**Crystals of space group R3m that contain silver, calculated Young's modulus, elastic constant C12, Debye temperature and lattice parameter a**

The table lists the Young's modulus, elastic constant C12, Debye temperature and lattice parameter a of 16 crystals of space group R3m that contain silver, calculated with EAM in LAMMPS.

| crystal | Young's modulus (GPa) | C12 (GPa) | elastic Debye temperature (K) | a (Å) |
|---|---|---|---|---|
| AlCu3Ag | 75.27 | 86.1 | 262.6 | 2.74 |
| Al3Cu3Ag | 82.28 | 80.7 | 304.8 | 2.78 |
| AlCu2Ag | 86.44 | 91.6 | 282.3 | 2.77 |
| AlCu2Ag2 | 87.83 | 89.6 | 269.9 | 2.80 |
| Al3CuAg | 90.49 | 82.4 | 335.4 | 2.83 |
| CoCu2Ag | 90.53 | 101.3 | 268.1 | 2.67 |
| Al3NiAg | 90.86 | 81.4 | 339.5 | 2.81 |
| Al2CuAg2 | 91.26 | 85.5 | 293.2 | 2.83 |
| Al2Cu2Ag | 94.71 | 90.6 | 317.1 | 2.78 |
| CoCu2Ag2 | 100.78 | 99.1 | 274.4 | 2.74 |
| Co2Cu2Ag | 107.73 | 103.0 | 298.0 | 2.64 |
| CoCuAg2 | 109.37 | 96.9 | 280.6 | 2.76 |
| Cu2AgPt | 110.16 | 124.4 | 246.8 | 2.70 |
| CoNi3Ag4 | 111.04 | 98.5 | 284.4 | 2.75 |
| Al2CoAg | 111.72 | 91.5 | 355.6 | 2.79 |
| Co2CuAg | 113.92 | 106.8 | 303.7 | 2.66 |

Elastic constant C12 and lattice parameter a mostly run opposite: a higher elastic constant C12 usually means a smaller lattice parameter a. Counterexample: AlCu2Ag and AlCu3Ag. Elastic constant C12: 91.6 GPa and 86.1 GPa. Lattice parameter a: 2.77 Å and 2.74 Å. So AlCu2Ag has the higher elastic constant C12 and yet the larger lattice parameter a. Mean elastic constant C12: 86.6 GPa for the 9 crystals that contain aluminium, 104.3 GPa for the rest.